Calculated effective electron mass, volume per atom and minimum direct gap for crystals of three elements

For 6 crystals of three elements I give here the effective electron mass, volume per atom and minimum direct gap. The values come from my own calculations with SCAN, run in VASP 6.6.1.

```
crystal  structure  electron mass (mₑ)  volume per atom (Å³)  minimum direct gap (eV)
LiNbO3        R-3c                0.62                 10.81                     2.85
MgZn3O4       Pmm2                0.24                 11.78                     1.65
CaMoO4      I4_1/a                2.65                 12.85                     3.75
SiGeO4        P321                0.57                 16.67                     4.54
MgSiP2       I-42d                0.35                 20.69                     1.62
K2PdBr4     P4/mmm                0.79                 33.41                     1.51
```

I find the largest effective electron mass for CaMoO4 and the smallest for MgZn3O4, at 2.65 mₑ and 0.24 mₑ respectively. In this table the effective electron mass and the volume per atom show no clear relation.